For 7 crystals of three elements I calculated the bulk modulus, formation energy and elastic constant C11 with PBE, using VASP 6.6.1, and collected the results below.

| crystal | structure | bulk modulus (GPa) | formation energy (eV/atom) | C11 (GPa) |
|---|---|---|---|---|
| ZnSiO3 | R-3 | 181.1 | -2.13 | 400.0 |
| AlAgO2 | R-3m | 154.0 | -1.98 | 280.6 |
| ZnSiSe3 | R3c | 61.1 | -0.24 | 102.3 |
| Zn3CdSe4 | P-43m | 53.0 | -0.67 | 71.6 |
| Mg4PBr5 | P-62m | 27.7 | -1.25 | 37.7 |
| K5Sr2P3 | I4/mmm | 19.8 | -0.50 | 36.1 |
| CsKBr2 | R-3m | 11.7 | -1.84 | 18.9 |

The elastic constant C11 runs from 18.9 GPa for CsKBr2 up to 400.0 GPa for ZnSiO3. The order by bulk modulus and the order by elastic constant C11 match completely here.